The table lists the density and volume per atom of 18 crystals of three elements, calculated with LDA in GPAW 26.7.0. The mean atomic mass is not a result of the calculations but follows from the formula.

\begin{tabular}{lrrrr}
\hline
crystal & structure & density (g/cm³) & volume per atom (Å³) & mean atomic mass (u) \\
\hline
MnFe3B2 & Fmm2 & 8.2 & 8.226 & 40.68 \\
HfGeO4 & I4\_1/a & 8.7 & 10.049 & 52.52 \\
LaPbB12 & P4/mmm & 5.6 & 10.058 & 33.99 \\
Si3GeC4 & P-43m & 4.0 & 10.572 & 25.62 \\
YNiO3 & P6\_3/mmc & 5.7 & 11.389 & 39.12 \\
HfGaNi2 & Heusler & 11.6 & 13.132 & 91.40 \\
SrHfO3 & I4/mcm & 7.9 & 13.154 & 62.82 \\
CaRu2P2 & I4/mmm & 6.6 & 15.347 & 60.83 \\
LuZrRu2 & Heusler & 11.6 & 16.741 & 117.08 \\
PtSnS4 & P3m1 & 6.2 & 19.810 & 73.67 \\
GaAlP2 & I-42d & 3.3 & 20.088 & 39.66 \\
AlInP2 & P-4m2 & 3.8 & 22.201 & 50.94 \\
LiBiSe2 & R-3m & 6.8 & 22.691 & 93.47 \\
LaPtBi & half-Heusler & 11.4 & 26.341 & 180.99 \\
Ge3SnTe4 & R3m & 6.6 & 26.774 & 105.88 \\
Sr3BiN & Pm-3m & 6.0 & 26.811 & 97.17 \\
Hg2TeS & P-4m2 & 8.1 & 28.767 & 140.21 \\
KYTe2 & R-3m & 4.9 & 32.584 & 95.80 \\
\hline
\end{tabular}

As a tendency, crystals whose volume per atom is larger also have a higher mean atomic mass. The tendency does not hold for GaAlP2 and HfGaNi2: the volume per atom of GaAlP2 is larger (20.088 Å³ against 13.132 Å³), but its mean atomic mass, 39.66 u, is lower than that of HfGaNi2, 91.40 u.

LDA usually gives volumes slightly smaller than measured, and so densities slightly too high.